## Results for crystals with the Heusler structure: Fermi velocity and net spin moment per atom

Calculations with PBEsol in GPAW provide the Fermi velocity and net spin moment per atom of 13 crystals with the Heusler structure, which are set out in the table below. Structural relaxation had been performed earlier with PBE, and the resulting crystal structures were used as they were. The mean atomic mass listed in the table is not a result of the calculations but follows directly from the chemical formula.

```
crystal  mean Fermi velocity (×10⁵ m/s)  mean atomic mass (u)  net moment per atom (μB)
MnGaNi2                            4.18                    61                      1.02
MnGaCo2                            1.91                    61                      1.02
TiCo2Sn                            3.06                    71                      0.50
MnInNi2                            4.54                    72                      1.06
MnNi2Sn                            4.45                    73                      1.01
MnCo2Sb                            4.31                    74                      1.49
AlCoAg2                            2.59                    75                      0.34
CoAg2Ru                            2.73                    94                      0.84
MnTlNi2                            4.53                    94                      1.07
Mn2CdHg                            4.15                   106                      0.00
CdFe2Hg                            1.40                   106                      0.00
CdCo2Hg                            1.36                   108                      0.00
CoAg2Pb                            2.01                   120                      0.42
```

There is a general tendency for the net spin moment per atom to increase along with the Fermi velocity: a higher Fermi velocity usually goes together with a larger net spin moment per atom. Mn2CdHg runs against this tendency: its Fermi velocity of 4.15 ×10⁵ m/s is higher than that of MnGaCo2 (1.91 ×10⁵ m/s), yet its net spin moment per atom, 0.00 μB, is smaller than the 1.02 μB found for MnGaCo2. A close match in Fermi velocity does not guarantee a similar net spin moment per atom: MnGaNi2 and Mn2CdHg, with 4.18 ×10⁵ m/s and 4.15 ×10⁵ m/s, have a net spin moment per atom of 1.02 μB and 0.00 μB respectively.